### Table of band gap, electron affinity and ionisation energy for films that contain oxygen

For 12 films that contain oxygen I calculated the band gap, electron affinity and ionisation energy with HISS, running the calculations in the unnamed code. The table lists the results. The structures used here had already been relaxed with HSE06.

| crystal | crystal structure | film | band gap (eV) | electron affinity (eV) | ionisation energy (eV) |
|---|---|---|---|---|---|
| CaO2(010) | C2/c | 5.3 Å | 3.4 | 1.06 | 4.42 |
| BaY2NiO5(100) | Immm | 5.6 Å | 3.7 | 1.57 | 5.23 |
| CuScO2(11-20) | R-3m | 4.8 Å | 3.8 | 1.43 | 5.26 |
| Li2O(311) | antifluorite | 13.8 Å | 4.6 | 1.08 | 5.66 |
| Ba2CuP2O8(001) | C2/m | 13.2 Å | 4.7 | 2.64 | 7.36 |
| La2MgMnO6(11-20) | R-3 | 8.2 Å | 3.7 | 3.81 | 7.51 |
| MgSiO3(110) | Cmcm | 10.3 Å | 6.2 | 1.65 | 7.84 |
| BaMoO4(001) | I4_1/a | 12.6 Å | 6.4 | 2.33 | 8.68 |
| BeO(101) | P4_2/mnm | 11.6 Å | 8.0 | 1.07 | 9.09 |
| CoAs2O6(10-11) | P-31m | 12.1 Å | 5.1 | 4.31 | 9.39 |
| GeO2(10-11) | P3_121 | 13.8 Å | 3.0 | 6.38 | 9.41 |
| TiO2(110) | Pbcn | 3.5 Å | 5.7 | 3.71 | 9.44 |

On the whole, a larger electron affinity goes with a higher ionisation energy in this table. Against this tendency, the ionisation energy of Ba2CuP2O8(001) (7.36 eV) is lower than that of BeO(101) (9.09 eV), although Ba2CuP2O8(001) has a larger electron affinity (2.64 eV against 1.07 eV). For CaO2(010) I get an electron affinity of 1.06 eV and for BeO(101) one of 1.07 eV, nearly the same. The ionisation energy, however, is 4.42 eV for CaO2(010) and 9.09 eV for BeO(101). The electron affinity is largest for GeO2(10-11), at 6.38 eV, and smallest for CaO2(010), at 1.06 eV.